For this table we took 13 chlorine-doped crystals that contain sulfur and ran rev-vdW-DF2 calculations in VASP 6.6.1 to get their distance to the site's neighbours and substitution energy.

```
crystal,crystal structure,defect,mean distance to neighbours (Å),substitution energy (eV)
W4SeS7,P3m1,"Cl-doped, cell of 36 atoms",2.54,1.573
GaInSeS,R3m,"Cl-doped, cell of 32 atoms",2.72,0.552
ZrHf2Se3S3,P3m1,"Cl-doped, cell of 36 atoms",2.68,0.009
Hf2SeS3,P3m1,"Cl-doped, cell of 24 atoms",2.66,-0.011
W2Te3S,P3m1,"Cl-doped, cell of 24 atoms",2.56,1.219
TaSnSe2S2,Pm,"Cl-doped, cell of 24 atoms",2.78,-1.266
Pt2TeSeS2,P3m1,"Cl-doped, cell of 24 atoms",2.57,0.473
ZrHf3Se5S3,Cm,"Cl-doped, cell of 24 atoms",2.66,-0.711
Pt4Se5S3,P3m1,"Cl-doped, cell of 36 atoms",2.59,0.515
SnPbSeS,P3m1,"Cl-doped, cell of 36 atoms",3.01,-0.452
W2TeS3,P3m1,"Cl-doped, cell of 24 atoms",2.55,1.504
TiPtS4,P-3m1,"Cl-doped, cell of 24 atoms",2.56,-0.592
TaWSe2S2,P3m1,"Cl-doped, cell of 24 atoms",2.51,0.827
```

When we lined up distance to the site's neighbours against substitution energy, the crystals with a larger distance to the site's neighbours mostly had a lower substitution energy, though not in every case. Take Cl-doped GaInSeS and Cl-doped TiPtS4. Cl-doped GaInSeS had a larger distance to the site's neighbours (2.72 Å vs. 2.56 Å) but a higher substitution energy (0.552 eV vs. −0.592 eV), which went against the trend. For Cl-doped W2TeS3 and Cl-doped TiPtS4 the distance to the site's neighbours was practically the same (2.55 Å and 2.56 Å), while the substitution energy was not, with 1.504 eV for Cl-doped W2TeS3 and −0.592 eV for Cl-doped TiPtS4. We treated the defects as neutral. Their energies assumed that atoms were exchanged with the pure elements.